**Table of effective hole mass, effective electron mass and band gap for crystals of three elements**

This table collects calculated effective hole mass, effective electron mass and band gap for 11 crystals of three elements. The method throughout is PW91, and the program is FLEUR MaX-R8.1. The crystal structures were relaxed beforehand with PBEsol, a different method from the one used for the values here. The mean atomic mass needs no calculation of this kind, since it is fixed by the formula of each crystal.

```
crystal   structure  hole mass (mₑ)  electron mass (mₑ)  band gap (eV)  mean atomic mass (u)
InAlSb2        P3m1           0.086               0.040          0.414                 96.33
YInN2         P-3m1           0.454               0.310          0.830                 57.94
CdPbSe2        R-3m           0.426               0.195          0.356                119.39
KTlBr2        P-3m1           1.065               0.383          3.192                100.82
InBN2          P3m1           0.391               0.181          0.840                 38.41
Li4AsH       I4_1/a           0.999               0.317          0.984                 17.28
Lu2Zr2O7      Fd-3m           1.227               0.568          2.119                 58.58
YAlO3          Imma           1.014               0.800          4.450                 32.78
InAlN2         P3m1           0.424               0.151          1.003                 42.45
SrPbO2         Pma2           0.308               0.247          1.252                 81.70
YGaN2         P-3m1           0.436               0.245          0.364                 46.66
```

The largest effective electron mass in the table belongs to YAlO3 (0.800 mₑ). The smallest effective electron mass belongs to InAlSb2 (0.040 mₑ). The effective hole mass and the effective electron mass tend to go together here. Where the effective hole mass is larger, the effective electron mass is mostly larger as well. Compare CdPbSe2 with SrPbO2: the effective hole mass of CdPbSe2 is larger (0.426 mₑ against 0.308 mₑ), while its effective electron mass is smaller (0.195 mₑ against 0.247 mₑ). This runs against the tendency.